The table lists the gap between filled and empty levels, maximum shift of a host atom and outward shift of the neighbours of 12 point defects in crystals that contain sulfur. I calculated all values with r2SCAN in VASP.

<table>
<tr><th>crystal</th><th>crystal structure</th><th>defect</th><th>gap between filled and empty levels (eV)</th><th>max. shift of a host atom (Å)</th><th>mean outward shift of neighbours (Å)</th></tr>
<tr><td>ZnCd2SeS2</td><td>P3m1</td><td>Se vacancy, cell of 23 atoms</td><td>1.6</td><td>0.6</td><td>−0.303</td></tr>
<tr><td>NaYS2</td><td>R-3m</td><td>Y-on-Na antisite, cell of 28 atoms</td><td>0.0</td><td>0.1</td><td>−0.103</td></tr>
<tr><td>TaSeS</td><td>–</td><td>S vacancy, sheet, cell of 35 atoms</td><td>0.0</td><td>1.1</td><td>0.327</td></tr>
<tr><td>CsGaS2</td><td>C2/c</td><td>S vacancy, cell of 31 atoms</td><td>2.7</td><td>0.3</td><td>−0.178</td></tr>
<tr><td>Mg5ZnS6</td><td>C2/m</td><td>Mg vacancy (site 2 of 3), cell of 23 atoms</td><td>0.0</td><td>0.1</td><td>0.059</td></tr>
<tr><td>GeSnSeS</td><td>R3m</td><td>Sn vacancy, cell of 27 atoms</td><td>0.0</td><td>0.3</td><td>0.141</td></tr>
<tr><td>HfSn3S8</td><td>R-3m</td><td>Sn-on-S antisite (next to 3 Sn), cell of 24 atoms</td><td>0.0</td><td>0.5</td><td>0.024</td></tr>
<tr><td>MgSc2S4</td><td>spinel</td><td>Mg vacancy, cell of 27 atoms</td><td>0.0</td><td>0.0</td><td>0.035</td></tr>
<tr><td>BiSb3Te3S3</td><td>–</td><td>S vacancy (next to 2 Bi and 1 Sb), sheet, cell of 19 atoms</td><td>0.7</td><td>0.3</td><td>−0.089</td></tr>
<tr><td>Cd3HgSeS3</td><td>P3m1</td><td>Hg vacancy, cell of 31 atoms</td><td>0.0</td><td>0.2</td><td>−0.145</td></tr>
<tr><td>ZnHgSeS</td><td>R3m</td><td>S vacancy, cell of 27 atoms</td><td>0.7</td><td>1.9</td><td>−0.032</td></tr>
<tr><td>KPt2S3</td><td>R-3m</td><td>K vacancy, cell of 23 atoms</td><td>0.0</td><td>0.1</td><td>−0.005</td></tr>
</table>

At the top of the outward shift of the neighbours range is the S vacancy in TaSeS with 0.327 Å, and at the bottom is the Se vacancy in ZnCd2SeS2 with −0.303 Å. The gap between filled and empty levels and the outward shift of the neighbours tend to move in opposite directions in this set. Against this trend, the S vacancy in ZnHgSeS has an outward shift of the neighbours of −0.032 Å, which is larger than the −0.145 Å of the Hg vacancy in Cd3HgSeS3, although its gap between filled and empty levels of 0.7 eV is larger than the 0.0 eV of the Hg vacancy in Cd3HgSeS3.